Here I have collected density of states near the Fermi level and work function for 16 films with (100) faces. All values were calculated with r2SCAN, using VASP. These calculations start from structures relaxed earlier with PBE.

```
crystal        crystal structure    film  DOS within 0.2 eV of the Fermi level (states/eV per atom)  work function (eV)
Si5Ge3C2(100)              I-4m2   7.1 Å                                                        0.2               4.660
Ir2B3(100)                  C2/m  10.5 Å                                                        0.2               5.379
InAg3(100)                  C2/m  15.1 Å                                                        0.3               4.252
GaAu(100)                   Pnma   9.3 Å                                                        0.4               4.396
LaIr2Si2(100)             I4/mmm   8.3 Å                                                        0.4               4.106
LuNi2B2C(100)             I4/mmm   7.0 Å                                                        0.5               4.289
TiMoSi2(100)              Pmn2_1   7.9 Å                                                        0.7               4.326
IrO2(100)                 rutile   9.1 Å                                                        0.7               6.559
W2Mo(100)                   C2/m  14.3 Å                                                        0.8               4.003
LaSi(100)                   Cmcm  11.5 Å                                                        0.8               3.426
RhIrO4(100)                 Cmmm   6.4 Å                                                        0.8               6.518
NbPd3(100)                I4/mmm   5.9 Å                                                        0.9               4.552
LuZrSb(100)               I4/mmm   6.4 Å                                                        1.1               3.551
PdIr4(100)                  C2/m  11.9 Å                                                        1.1               5.378
CoNiSi(100)               Pmn2_1   5.5 Å                                                        1.2               4.923
CsO2(100)                 I4/mmm  11.2 Å                                                        2.3               3.865
```

Although Ir2B3(100) and PdIr4(100) share nearly the same work function (5.379 eV, 5.378 eV), they differ clearly in density of states near the Fermi level (0.2 states/eV per atom, 1.1 states/eV per atom). Work function and density of states near the Fermi level do not appear to be connected in any clear way here. Among the 3 crystals that contain oxygen, the mean density of states near the Fermi level is 1.3 states/eV per atom, compared with 0.7 states/eV per atom for the remaining ones.